Listed here are 10 point defects in crystals that contain oxygen together with their maximum gap near the Fermi level, maximum atomic spin moment and change in volume per atom. All values were obtained from r2SCAN calculations carried out in the unnamed plane-wave code.

```json
[
  {"crystal": "BiFeO3", "crystal structure": "R3c", "defect": "Ga-doped, cell of 40 atoms", "max. gap near the Fermi level (eV)": 1.9, "max. spin moment of an atom (μB)": 3.91, "change in volume (%)": -0.16},
  {"crystal": "Ba2LaRuO6", "crystal structure": "P-1", "defect": "S-doped, cell of 40 atoms", "max. gap near the Fermi level (eV)": 0.9, "max. spin moment of an atom (μB)": 1.79, "change in volume (%)": 2.13},
  {"crystal": "WO3", "crystal structure": "P6/mmm", "defect": "11.1% Cu", "max. gap near the Fermi level (eV)": 0.4, "max. spin moment of an atom (μB)": 1.13, "change in volume (%)": 0.18},
  {"crystal": "La2Ti2O7", "crystal structure": "Cmc2_1", "defect": "In-doped, cell of 44 atoms", "max. gap near the Fermi level (eV)": 2.4, "max. spin moment of an atom (μB)": 0.50, "change in volume (%)": 1.36},
  {"crystal": "MgTi2O5", "crystal structure": "Cmcm", "defect": "Ag-doped, cell of 48 atoms", "max. gap near the Fermi level (eV)": 1.5, "max. spin moment of an atom (μB)": 0.48, "change in volume (%)": 1.60},
  {"crystal": "NbAlO4", "crystal structure": "C2/m", "defect": "P-doped, cell of 48 atoms", "max. gap near the Fermi level (eV)": 1.4, "max. spin moment of an atom (μB)": 0.42, "change in volume (%)": 2.49},
  {"crystal": "Li2O", "crystal structure": "Pnma", "defect": "As-doped, cell of 48 atoms", "max. gap near the Fermi level (eV)": 3.9, "max. spin moment of an atom (μB)": 0.35, "change in volume (%)": 9.54},
  {"crystal": "BiVO4", "crystal structure": "I4_1/amd", "defect": "W-doped, cell of 36 atoms", "max. gap near the Fermi level (eV)": 2.7, "max. spin moment of an atom (μB)": 0.32, "change in volume (%)": 2.29},
  {"crystal": "SrTiO3", "crystal structure": "I4/mcm", "defect": "Ba-doped, cell of 40 atoms", "max. gap near the Fermi level (eV)": 1.6, "max. spin moment of an atom (μB)": 0.30, "change in volume (%)": 6.96},
  {"crystal": "MgZn2O3", "crystal structure": "Pmm2", "defect": "12.5% Ag", "max. gap near the Fermi level (eV)": 1.3, "max. spin moment of an atom (μB)": 0.28, "change in volume (%)": 2.52}
]
```

Values of the maximum atomic spin moment extend from 3.91 μB in the case of Ga-doped BiFeO3 to 0.28 μB in the case of MgZn2O3 with 12.5% Ag. A larger maximum atomic spin moment tends to go with a smaller change in volume per atom, although the relation is not strict. Compared with In-doped La2Ti2O7, S-doped Ba2LaRuO6 has a larger maximum atomic spin moment (1.79 μB versus 0.50 μB) but a larger change in volume per atom (2.13 % versus 1.36 %), contrary to the general pattern.